## Computed Young's modulus, bulk modulus, formation energy and volume per atom for crystals of three elements

The table lists the Young's modulus, bulk modulus, formation energy and volume per atom of 7 crystals of three elements, calculated with PET-OMat-S in UPET 0.3.1.

```
crystal,structure,Young's modulus (GPa),bulk modulus (GPa),formation energy (eV/atom),volume per atom (Å³)
TiMoN2,Cc,393.98,268.80,-1.01,9.996
Ga5B2N7,R3m,109.25,197.52,-0.42,10.086
TiAlW4,Cmmm,216.59,215.58,-0.02,16.000
HfTa3Si4,Pmm2,151.55,158.09,-0.30,16.550
Li4Zr3Ti,I4mm,41.73,27.80,0.10,21.131
Al2In3P5,I-4m2,94.21,67.66,-0.37,24.019
ErZrHf2,Pmm2,137.72,81.68,0.06,24.159
```

A higher Young's modulus is, for most entries, accompanied by a higher bulk modulus. This does not apply to every pair. HfTa3Si4 has a higher Young's modulus than Ga5B2N7 (151.55 GPa and 109.25 GPa) and nevertheless a lower bulk modulus (158.09 GPa and 197.52 GPa). The highest Young's modulus in the table belongs to TiMoN2 (393.98 GPa), the lowest Young's modulus to Li4Zr3Ti (41.73 GPa).